# Minimum optical phonon frequency, mean nearest-neighbour distance and formation energy for a set of crystals that contain selenium

Below are 12 crystals that contain selenium with their minimum optical phonon frequency, mean nearest-neighbour distance and formation energy, as calculated using UPET with PET-MAD-S 1.6.

```json
[
  {"crystal": "Zn6Te5Se", "structure": "Cmmm", "min. optical phonon at Γ (cm⁻¹)": -89.7, "mean nearest-neighbour distance (Å)": 2.7613, "formation energy (eV/atom)": -0.2954},
  {"crystal": "Na2Se3", "structure": "Cmc2_1", "min. optical phonon at Γ (cm⁻¹)": 10.7, "mean nearest-neighbour distance (Å)": 2.6645, "formation energy (eV/atom)": -0.7881},
  {"crystal": "Cd2TeSe", "structure": "R-3m", "min. optical phonon at Γ (cm⁻¹)": 36.3, "mean nearest-neighbour distance (Å)": 2.9149, "formation energy (eV/atom)": -0.5193},
  {"crystal": "CsLaTeSe", "structure": "Pmm2", "min. optical phonon at Γ (cm⁻¹)": 22.3, "mean nearest-neighbour distance (Å)": 3.1000, "formation energy (eV/atom)": -1.6165},
  {"crystal": "Hg3Pb3Se4S2", "structure": "P4mm", "min. optical phonon at Γ (cm⁻¹)": -44.7, "mean nearest-neighbour distance (Å)": 2.7926, "formation energy (eV/atom)": -0.3678},
  {"crystal": "ZnPtSe2", "structure": "C2/m", "min. optical phonon at Γ (cm⁻¹)": -47.7, "mean nearest-neighbour distance (Å)": 2.4091, "formation energy (eV/atom)": -0.3973},
  {"crystal": "Al3InCd2Se8", "structure": "C2", "min. optical phonon at Γ (cm⁻¹)": 39.7, "mean nearest-neighbour distance (Å)": 2.4523, "formation energy (eV/atom)": -0.9162},
  {"crystal": "MgPtSe2", "structure": "C2/m", "min. optical phonon at Γ (cm⁻¹)": 95.0, "mean nearest-neighbour distance (Å)": 2.5510, "formation energy (eV/atom)": -0.8048},
  {"crystal": "HgSnPbSe3", "structure": "P3m1", "min. optical phonon at Γ (cm⁻¹)": 42.0, "mean nearest-neighbour distance (Å)": 2.9519, "formation energy (eV/atom)": -0.4035},
  {"crystal": "ZrSnSe4", "structure": "P-4m2", "min. optical phonon at Γ (cm⁻¹)": 46.7, "mean nearest-neighbour distance (Å)": 2.6423, "formation energy (eV/atom)": -0.7449},
  {"crystal": "ZnCd3Se4", "structure": "Cmmm", "min. optical phonon at Γ (cm⁻¹)": -66.9, "mean nearest-neighbour distance (Å)": 2.6597, "formation energy (eV/atom)": -0.6248},
  {"crystal": "NbPSe4", "structure": "Cmmm", "min. optical phonon at Γ (cm⁻¹)": -123.9, "mean nearest-neighbour distance (Å)": 2.5198, "formation energy (eV/atom)": -0.2267}
]
```

As a general tendency, a higher minimum optical phonon frequency goes with a lower formation energy in this table. Compare HgSnPbSe3 with Na2Se3. The minimum optical phonon frequency of HgSnPbSe3 is higher (42.0 cm⁻¹ against 10.7 cm⁻¹), yet its formation energy (-0.4035 eV/atom) is higher than that of Na2Se3 (-0.7881 eV/atom). Mean minimum optical phonon frequency: -68.1 cm⁻¹ for the 3 crystals that contain zinc, 13.8 cm⁻¹ for all others. In the table below, a negative phonon frequency stands for an imaginary one, and its presence indicates that the structure is unstable as given.